Below, the table shows the change in volume per atom and distance to the site's neighbours of 10 point defects in crystals that contain palladium, as we calculate them with MACE-MPA-0 in MACE.

| crystal | crystal structure | defect | change in volume (%) | mean distance to neighbours (Å) |
|---|---|---|---|---|
| Pd4Pt2Si2Ge | Amm2 | Ni-doped, cell of 36 atoms | -1.2 | 2.3915 |
| PdS | P4_2/m | Cl-doped, cell of 32 atoms | 0.4 | 2.4643 |
| BaNaPdH3 | P6_3/mmc | Sr-doped, cell of 36 atoms | 2.1 | 2.5040 |
| Rb2Pd3Se4 | Fddd | Au-doped, cell of 36 atoms | 1.0 | 2.5466 |
| Ni3PdSi4 | Pm | 16.7% Pt | 3.2 | 2.6230 |
| NiPdSiGe | Pmm2 | 25% Cu | 0.9 | 2.6674 |
| PdSe2 | Pa-3 | Au-doped, cell of 24 atoms | 2.1 | 2.7429 |
| ZrPd7As2 | I4/mmm | W-doped, cell of 50 atoms | -0.7 | 2.8023 |
| Pd | fcc | In-doped, cell of 27 atoms | 0.8 | 2.8115 |
| HfPdSi | Pnma | Zn-doped, cell of 24 atoms | -0.2 | 2.8366 |

The distance to the site's neighbours does not follow the change in volume per atom in any clear way here. The distance to the site's neighbours ranges from 2.3915 Å for Ni-doped Pd4Pt2Si2Ge up to 2.8366 Å for Zn-doped HfPdSi.